## Table of band gap and effective hole mass for crystals of three elements

The table lists the band gap and effective hole mass of 14 crystals of three elements, as calculated with WC in SIESTA. Prior to these calculations, the structures were relaxed with r2SCAN. The mean atomic mass is not a result of the calculations but follows from the chemical formula.

| crystal | structure | band gap (eV) | mean atomic mass (u) | hole mass (mₑ) |
|---|---|---|---|---|
| TlAg3Se2 | C2/m | 0.4 | 114.32 | 0.239 |
| Zn5Te3Se2 | Cm | 1.1 | 86.76 | 0.204 |
| Zn4TeSe3 | P3m1 | 0.6 | 78.25 | 0.261 |
| PbZrO3 | Amm2 | 2.6 | 69.28 | 0.590 |
| AlIn4P5 | I-4m2 | 1.0 | 64.11 | 0.175 |
| HfWO5 | Pm | 1.5 | 63.19 | 2.316 |
| PbTiO3 | Amm2 | 1.9 | 60.61 | 0.463 |
| SrWO4 | I4_1/a | 4.3 | 55.91 | 2.458 |
| ScInN2 | P3m1 | 1.0 | 46.95 | 0.530 |
| Y3NbO7 | Cmcm | 2.8 | 42.87 | 1.991 |
| B3As2P | Imm2 | 1.2 | 35.54 | 0.260 |
| TiZnO3 | R-3 | 3.1 | 32.25 | 1.406 |
| Al5BN6 | R3 | 4.6 | 19.15 | 0.688 |
| Al2BN3 | P3m1 | 4.4 | 17.80 | 0.813 |

Among the crystals listed, SrWO4 has the largest effective hole mass, at 2.458 mₑ, and AlIn4P5 the smallest, at 0.175 mₑ. A general tendency is observed for the effective hole mass and the band gap to rise together. One departure is seen for HfWO5, whose effective hole mass of 2.316 mₑ is larger than the 0.688 mₑ of Al5BN6, while its band gap of 1.5 eV is smaller than the 4.6 eV of Al5BN6. A similar exception is presented by Zn4TeSe3 in comparison with Zn5Te3Se2. Although a larger effective hole mass is computed for Zn4TeSe3 (0.261 mₑ, against 0.204 mₑ for Zn5Te3Se2), a band gap of 0.6 eV is obtained, which is smaller than the value of 1.1 eV for Zn5Te3Se2. The mean effective hole mass is 1.537 mₑ among the 6 crystals that contain oxygen and 0.396 mₑ among the others.